**Calculated minimum direct gaps for crystals of three elements**

The table gives minimum direct gaps of 12 crystals of three elements. These are calculated values, obtained with rSCAN in VASP 6.6.1. All geometries come from a prior relaxation with PBE+D3(BJ). Mean atomic mass is included for reference. It is derived from the formula alone.

| crystal | minimum direct gap (eV) | mean atomic mass (u) |
|---|---|---|
| WSeS (P-3m1) | 1.820 | 98.29 |
| SiSeS (P3m1) | 1.782 | 46.37 |
| Mo2TeSe3 (P3m1) | 1.153 | 92.74 |
| ZrMo2O8 (P-3m1) | 3.574 | 37.37 |
| Zr2Hf3S10 (C2/m) | 1.195 | 69.23 |
| WSeS (R3m) | 1.911 | 98.29 |
| BaSnF4 (P4/nmm) | 3.920 | 55.34 |
| ZnSn3O4 (Amm2) | 2.206 | 60.69 |
| GeSeS (P3m1) | 0.993 | 61.22 |
| B2AsN (Cmm2) | 0.499 | 27.64 |
| Mo2SeS3 (P3m1) | 1.408 | 61.18 |
| CuTeBr (Fddd) | 1.138 | 90.35 |

The minimum direct gap of BaSnF4 is the largest in the set (3.920 eV). The minimum direct gap of B2AsN is the smallest (0.499 eV). The minimum direct gap does not follow the mean atomic mass in any clear way in this set.